For 18 crystals that contain gallium, minimum direct gap and effective electron mass were calculated with VASP at the PBE+D3(BJ) level, and the results are collected below. The mean atomic mass is not a calculated result but follows from the formula.

| crystal | minimum direct gap (eV) | mean atomic mass (u) | electron mass (mₑ) |
|---|---|---|---|
| Al2Ga2InAs5 (I-4m2) | 0.6 | 68 | 0.05 |
| AlGaSbAs (R3m) | 0.4 | 73 | 0.08 |
| GaIn3Te2S2 (P3m1) | 0.4 | 92 | 0.09 |
| Ga6In6TeSe9S2 (P31m) | 0.6 | 84 | 0.10 |
| Ga2In2Se3S (R3m) | 0.4 | 80 | 0.10 |
| Ga7InSe8 (P3m1) | 0.6 | 77 | 0.10 |
| Ga7InSe7S (P3m1) | 0.8 | 74 | 0.12 |
| Ga8Te3Se3S2 (Cm) | 0.6 | 78 | 0.13 |
| Al2Ga5InSe8 (P3m1) | 0.9 | 72 | 0.13 |
| Ga7InS8 (P3m1) | 1.3 | 54 | 0.19 |
| Ga3Te2Se (C2/m) | 0.8 | 91 | 0.21 |
| GaAlP2 (P3m1) | 1.7 | 40 | 0.29 |
| NaGaH4O4 (P2/m) | 3.1 | 16 | 0.42 |
| AlGa2B3N6 (P-6) | 2.6 | 24 | 0.47 |
| GaB3PN3 (Pmm2) | 1.5 | 22 | 0.55 |
| GaB3PN3 (Cm) | 1.3 | 22 | 0.64 |
| AlGaB2N4 (P-6m2) | 2.2 | 22 | 0.76 |
| ScGaCl6 (R3) | 3.3 | 41 | 1.67 |

At 1.67 mₑ, the effective electron mass of ScGaCl6 is the largest in the set, while Al2Ga2InAs5 comes lowest with 0.05 mₑ. In general, the effective electron mass is larger where the minimum direct gap is larger, with some exceptions. The trend does not hold for Al2Ga2InAs5 and Ga2In2Se3S. Although Al2Ga2InAs5 has the larger minimum direct gap (0.6 eV against 0.4 eV), its effective electron mass is smaller: 0.05 mₑ against 0.10 mₑ.